Survey of crystals of space group R-3: band gaps

Calculations with PBEsol in VASP give the band gaps of the 10 crystals of space group R-3 listed below. Mean atomic masses are given by the formula of each crystal and are not results of the calculations.

```
crystal   mean atomic mass (u)  band gap (eV)
Si                          28            0.0
S                           32            1.9
Ni6CuS16                    40            0.0
ScGaCl6                     41            3.3
LuAsF6                      45            4.6
Ge                          73            0.0
RbZnBr3                     78            3.1
Br                          80            0.8
Mo3Se4                      86            0.0
SbI3                       126            2.0
```

In this table, the band gap and the mean atomic mass show no clear relation.